The table below lists the band gap and mean nearest-neighbour distance of 8 crystals of space group P3m1, calculated with PBEsol+U in VASP.

```json
[
  {"crystal": "SrZnCdAs2", "band gap (eV)": 0.21, "mean nearest-neighbour distance (Å)": 2.7233},
  {"crystal": "LiCrAsI", "band gap (eV)": 0.00, "mean nearest-neighbour distance (Å)": 2.6862},
  {"crystal": "LiCrAsBr", "band gap (eV)": 0.00, "mean nearest-neighbour distance (Å)": 2.6204},
  {"crystal": "LiCrAsCl", "band gap (eV)": 0.00, "mean nearest-neighbour distance (Å)": 2.5823},
  {"crystal": "Hg2SeS", "band gap (eV)": 0.00, "mean nearest-neighbour distance (Å)": 2.5786},
  {"crystal": "ZnCd3Se2S2", "band gap (eV)": 0.80, "mean nearest-neighbour distance (Å)": 2.4886},
  {"crystal": "Zn2TeSe", "band gap (eV)": 0.80, "mean nearest-neighbour distance (Å)": 2.4649},
  {"crystal": "Mg2ZnCdO4", "band gap (eV)": 0.95, "mean nearest-neighbour distance (Å)": 1.9806}
]
```

- The largest mean nearest-neighbour distance in the table is found for SrZnCdAs2 (2.7233 Å), and the smallest mean nearest-neighbour distance for Mg2ZnCdO4 (1.9806 Å).
- Mean nearest-neighbour distance and band gap run roughly against each other: the crystals with a larger mean nearest-neighbour distance mostly have a smaller band gap.
- Exceptions exist, such as SrZnCdAs2 compared with LiCrAsCl. The mean nearest-neighbour distance of SrZnCdAs2 (2.7233 Å) is larger than that of LiCrAsCl (2.5823 Å), but its band gap (0.21 eV) is larger than 0.00 eV.
- The series LiCrAsCl 2.5823 Å, LiCrAsBr 2.6204 Å, LiCrAsI 2.6862 Å differs only in one element, taken from successive rows of the same group. The mean nearest-neighbour distance rises steadily along it.